Calculations with PET-OMAD-S in UPET 0.3.1 gave lattice parameter a, density and formation energy for 10 crystals of space group Pn-3m. The table collects the results. The mean atomic mass is taken from the formula, not from the calculations.

```
crystal   mean atomic mass (u)   a (Å)  density (g/cm³)  formation energy (eV/atom)
Cd3As2                   97.41  6.3393              6.3                      0.1159
Mg3Sb2                   63.29  6.5959              3.7                     -0.2523
Cd3P2                    79.84  6.1429              5.7                      0.1522
Sn3Bi2                  154.82  7.1850              6.9                      0.2298
Mg3As2                   44.55  6.1622              3.2                     -0.4419
Cd3Sb2                  116.15  6.6964              6.4                      0.1491
NaLi3Te2                 49.84  6.7130              3.3                     -0.9530
Li2S                     15.31  5.1793              1.1                     -0.9878
Cu2S                     53.05  4.8725              4.6                     -0.0209
Cd3Bi2                  151.04  6.8830              7.7                      0.2195
```

At 0.2298 eV/atom, Sn3Bi2 has the highest formation energy in the table. At the other end stands Li2S, with -0.9878 eV/atom. Crystals with a higher mean atomic mass mostly have a higher formation energy as well. The rule has exceptions.

The tendency fails for Cd3As2 and Cd3P2. The mean atomic mass is 97.41 u for Cd3As2 and 79.84 u for Cd3P2. The formation energy is 0.1159 eV/atom for Cd3As2 and 0.1522 eV/atom for Cd3P2, so that of Cd3As2 is lower. In the series Cd3P2 0.1522 eV/atom, Cd3As2 0.1159 eV/atom, Cd3Sb2 0.1491 eV/atom, Cd3Bi2 0.2195 eV/atom, one element moves down a group. The formation energy follows no steady direction. In the table, 4 crystals contain cadmium. Their mean formation energy is 0.1592 eV/atom, against -0.4043 eV/atom for the rest.